Listed below are the mean nearest-neighbour distance, maximum zone-centre phonon frequency without LO shift and density of 9 crystals that contain oxygen, as calculated with MACE-MPA-0 in MACE 0.3.16. The column for mean atomic mass comes straight from the formula of each crystal, not from the calculations.

```
crystal,structure,mean nearest-neighbour distance (Å),"max. phonon at Γ, no LO shift (cm⁻¹)",density (g/cm³),mean atomic mass (u)
LiAgCO3,Pm,1.554,1493.22,3.77,29
GeCO4,F-43m,1.442,1196.44,2.69,25
Si3SnO8,P3m1,1.637,1193.12,2.32,28
CaLi2MgAsPO8,P3,1.774,1055.11,3.27,22
ZrHfSn2O6,Fm-3m,2.245,817.20,6.93,60
TiVO4,I4_1md,1.934,737.00,4.28,27
NbAg2AuO4,P-6m2,2.104,719.63,8.00,71
TiNb2VO8,Pmmm,2.001,651.48,4.92,34
CoAgO2,P6_3mc,2.113,476.62,7.51,50
```

As a tendency, maximum zone-centre phonon frequency without LO shift drops as mean nearest-neighbour distance grows. Entries with a larger mean nearest-neighbour distance generally show a lower maximum zone-centre phonon frequency without LO shift. For ZrHfSn2O6 and TiNb2VO8 the tendency is reversed: mean nearest-neighbour distance 2.245 Å against 2.001 Å, maximum zone-centre phonon frequency without LO shift 817.20 cm⁻¹ against 651.48 cm⁻¹, so ZrHfSn2O6 has the larger mean nearest-neighbour distance but the higher maximum zone-centre phonon frequency without LO shift. Of all entries, LiAgCO3 has the highest maximum zone-centre phonon frequency without LO shift (1493.22 cm⁻¹) and CoAgO2 the lowest (476.62 cm⁻¹).